Calculated ionisation energy, electron affinity and band gap of single layers

For 13 single layers, the ionisation energy, electron affinity and band gap were computed with LDA, using PySCF 2.15.1. The results are given in the table. Before these calculations, the structures were relaxed with a different method, PBE.

```
crystal	ionisation energy (eV)	electron affinity (eV)	band gap (eV)
Sn4Te3Se	4.6	3.8	0.74
Ge4Te3Se	4.6	3.8	0.85
Pt2SnTe6	4.9	4.6	0.36
Pt2SnSe6	5.6	4.5	1.07
InTe	5.6	4.3	1.29
Bi3SbTe3Se3	5.7	5.2	0.46
GaBi3Te3Se3	5.7	5.2	0.47
LiCuBr2	5.8	3.7	2.13
InBi3Te3Se3	5.8	5.2	0.65
HfSe2	5.9	5.1	0.75
GeSnSe4	6.1	5.9	0.20
InS	6.5	5.0	1.50
GeSnS4	7.0	6.1	0.91
```

The mean ionisation energy is 5.3 eV for the 7 crystals that contain tellurium and 6.2 eV for all others. Crystals with a larger electron affinity mostly have a higher ionisation energy as well, though this is a tendency and not a strict rule. The trend does not hold for Pt2SnTe6 and LiCuBr2. The electron affinity is 4.6 eV for Pt2SnTe6 and 3.7 eV for LiCuBr2, while the ionisation energy is 4.9 eV and 5.8 eV respectively, so the ionisation energy of Pt2SnTe6 is lower.